**Calculated effective electron mass and band gap of crystals that contain oxygen**

This table gives calculated effective electron mass and band gap for 15 crystals that contain oxygen. The calculations used PBEsol and were run in Quantum ESPRESSO. Mean atomic masses were taken from the formulas rather than calculated.

| crystal | electron mass (mₑ) | band gap (eV) | mean atomic mass (u) |
|---|---|---|---|
| Ca3ZnO4 (Pmm2) | 0.37 | 1.8 | 31.20 |
| YSc3O6 (R3) | 1.63 | 4.3 | 31.98 |
| SrSc2TiO6 (R32) | 1.07 | 2.3 | 32.14 |
| Sc3InO6 (R3) | 0.58 | 4.0 | 34.57 |
| Mg2ZnSnO4 (I4mm) | 0.31 | 1.6 | 37.09 |
| BaHfAl2O6 (R32) | 0.53 | 3.3 | 46.58 |
| ZrTiSn2O6 (Pmm2) | 0.32 | 1.5 | 47.25 |
| HfCdAs2O8 (I-4m2) | 0.37 | 2.9 | 47.39 |
| NaLiTa2O6 (Pmm2) | 0.46 | 2.2 | 48.78 |
| In4GeO8 (C2/m) | 0.21 | 1.1 | 50.76 |
| BaMo2PbO8 (I-4) | 1.28 | 3.1 | 55.37 |
| HfGeN2O (Cc) | 0.62 | 3.4 | 59.03 |
| HfWO5 (C2) | 2.02 | 2.5 | 63.19 |
| La4SeS3O4 (Cm) | 0.51 | 1.0 | 66.23 |
| LaAuO2 (Pnnm) | 0.39 | 2.1 | 91.97 |

Crystals with a larger band gap tend to have a larger effective electron mass as well. The tendency does not hold for Sc3InO6 and HfWO5. With 4.0 eV, Sc3InO6 has a larger band gap than HfWO5 (2.5 eV), while its effective electron mass, 0.58 mₑ, is smaller than that of HfWO5 (2.02 mₑ). In the table, 3 crystals contain scandium. Their mean band gap is 3.5 eV, compared with 2.2 eV for the rest. Of all entries, YSc3O6 has the largest band gap (4.3 eV) and La4SeS3O4 the smallest band gap (1.0 eV).